**Calculated electron affinity, mean nearest-neighbour distance and ionisation energy for sheets that contain bromine**

The table lists electron affinity, mean nearest-neighbour distance and ionisation energy for 15 sheets that contain bromine, all calculated with PBEsol in SIESTA 5.4.2.

| crystal | electron affinity (eV) | mean nearest-neighbour distance (Å) | ionisation energy (eV) |
|---|---|---|---|
| GeBrN | 4.85 | 2.180 | 6.364 |
| TiBrN | 5.68 | 2.198 | 6.183 |
| HfBrN | 4.09 | 2.319 | 6.073 |
| CrCoS2Br2 | 5.39 | 2.320 | 5.453 |
| ZrBrN | 4.66 | 2.341 | 6.342 |
| LiAlBr4 | 3.56 | 2.529 | 6.665 |
| Re3Te2Se2Br | 5.03 | 2.580 | 5.871 |
| Mg2Br3Cl | 2.14 | 2.618 | 7.319 |
| MnBr2 | 4.30 | 2.662 | 5.721 |
| Cd2Br3Cl | 3.63 | 2.724 | 7.216 |
| Mg4I3Br5 | 2.42 | 2.752 | 6.424 |
| Mg4I5Br3 | 2.70 | 2.798 | 6.425 |
| BiBr3 | 4.27 | 2.889 | 7.232 |
| SnPbBr4 | 4.28 | 3.005 | 6.519 |
| SnPbI2Br2 | 4.14 | 3.074 | 6.207 |

There is a general tendency for a higher ionisation energy to come with a smaller electron affinity. Not every pair follows the tendency. The ionisation energy of BiBr3 is higher than that of Mg4I3Br5 (7.232 eV versus 6.424 eV), while its electron affinity of 4.27 eV is larger than the 2.42 eV of Mg4I3Br5. Also off the trend are GeBrN and HfBrN. The ionisation energy of GeBrN is higher (6.364 eV against 6.073 eV), while its electron affinity is larger than that of HfBrN (4.85 eV against 4.09 eV). TiBrN and SnPbI2Br2 have nearly the same ionisation energy (6.183 eV and 6.207 eV), but their electron affinity differs clearly: 5.68 eV against 4.14 eV. Mg2Br3Cl has the highest ionisation energy of the set, 7.319 eV, while the lowest ionisation energy is that of CrCoS2Br2, 5.453 eV.